Films that contain lead: minimum direct gap and surface energy

Shown below are 9 films that contain lead with their minimum direct gap and surface energy. All values were calculated with PBE using PySCF.

| crystal | crystal structure | film | minimum direct gap (eV) | surface energy (J/m²) |
|---|---|---|---|---|
| SnPbTeS(11-20) | R3m | 6.6 Å | 0.7 | 0.4 |
| Pb5SeS4(100) | C2/m | 6.2 Å | 0.8 | 0.5 |
| SnPb2S3(010) | P2_1/m | 6.3 Å | 0.8 | 0.4 |
| Pb2TeSe(11-20) | R-3m | 4.5 Å | 1.4 | 0.2 |
| Pb2SeS(11-20) | R-3m | 4.3 Å | 1.8 | 0.2 |
| PbSe(110) | rock salt | 4.4 Å | 1.8 | 0.2 |
| SiGe2Pb(11-20) | R3m | 4.2 Å | 0.7 | 0.5 |
| SnPb4Se5(100) | I4/mmm | 8.8 Å | 0.9 | 0.3 |
| PbS(110) | rock salt | 4.3 Å | 1.9 | 0.2 |

There is a tendency for the surface energy to be lower where the minimum direct gap is larger. Pb5SeS4(100) and SnPbTeS(11-20) go against this tendency. The minimum direct gap of Pb5SeS4(100) is larger (0.8 eV against 0.7 eV), while its surface energy is higher: 0.5 J/m² against 0.4 J/m². On average, the minimum direct gap is 0.8 eV for the 3 crystals that contain tin and 1.4 eV for the rest.